Computed mean nearest-neighbour distance and formation energy for crystals of three elements

For 8 crystals of three elements I have computed the mean nearest-neighbour distance and formation energy with rev-vdW-DF2, using VASP. The results are collected in the table below. The mean atomic mass is derived from the formula of each crystal and not from the calculations.

| crystal | mean nearest-neighbour distance (Å) | formation energy (eV/atom) | mean atomic mass (u) |
|---|---|---|---|
| WMo3Te8 (Pm) | 2.7497 | -0.2009 | 124 |
| GeSb2Te4 (R3m) | 2.9934 | -0.1114 | 118 |
| Sr2Bi2Se5 (P-3m1) | 3.0001 | -1.1371 | 110 |
| MgPbSe2 (P-6m2) | 2.6663 | -0.6422 | 97 |
| BaPbO2 (Pmc2_1) | 2.4385 | -2.0589 | 94 |
| Ti4Te7S (P3m1) | 2.7305 | -0.6912 | 93 |
| CuSn5O6 (P4mm) | 2.1705 | -1.2948 | 63 |
| ZrTiCl6 (P-31m) | 2.4538 | -1.8780 | 44 |

No crystal in the table exceeds GeSb2Te4 in formation energy (-0.1114 eV/atom), and none falls below BaPbO2 (-2.0589 eV/atom). On the whole, crystals with a higher formation energy also have a higher mean atomic mass, although the rule is not without exceptions. Consider CuSn5O6 and BaPbO2. The formation energy is -1.2948 eV/atom for CuSn5O6 and -2.0589 eV/atom for BaPbO2, so CuSn5O6 has the higher formation energy. Its mean atomic mass, however, is lower: 63 u, as against 94 u. I have separated the 3 crystals that contain tellurium from the rest. Their mean formation energy is -0.3345 eV/atom, against -1.4022 eV/atom for the others.